**Table of maximum shift of a host atom and density of states near the Fermi level for lithium interstitials**

None of the numbers below were measured. The maximum shift of a host atom and density of states near the Fermi level of these 10 lithium interstitials were calculated with PBE+D3(BJ) in VASP.

```
crystal,crystal structure,defect,max. shift of a host atom (Å),DOS within 0.4 eV of the Fermi level (states/eV per atom)
Hf3TeSe3S2,P3m1,"Li interstitial, cell of 37 atoms",0.20,0.21
TiSn2Se6,R-3,"Li interstitial, cell of 37 atoms",0.28,0.41
ZrHfTe2Se2,P3m1,"Li interstitial, cell of 25 atoms",0.14,0.28
ZrTe2,CdI2 type,"Li interstitial, cell of 28 atoms",0.05,0.35
Ti2TaSnSe8,P2/m,"Li interstitial, cell of 25 atoms",0.19,0.38
PtSnSe3S,P3m1,"Li interstitial, cell of 25 atoms",0.31,0.22
TaWMo2Se8,P3m1,"Li interstitial, cell of 37 atoms",0.17,0.32
TiSe2,CdI2 type,"Li interstitial, cell of 28 atoms",0.06,0.35
NbWSe2S2,P-6m2,"Li interstitial, cell of 25 atoms",0.99,0.33
HfTe2,CdI2 type,"Li interstitial, +1.2% biaxial strain in the (0001) plane, cell of 28 atoms",0.04,0.29
```

No crystal in the table exceeds the maximum shift of a host atom of the Li interstitial in NbWSe2S2, at 0.99 Å, and none falls below that of the Li interstitial in HfTe2, at 0.04 Å. In this table, density of states near the Fermi level and maximum shift of a host atom show no clear connection. Averaged over the 3 crystals that contain sulfur, the maximum shift of a host atom is 0.50 Å. Averaged over all the others, it is 0.13 Å.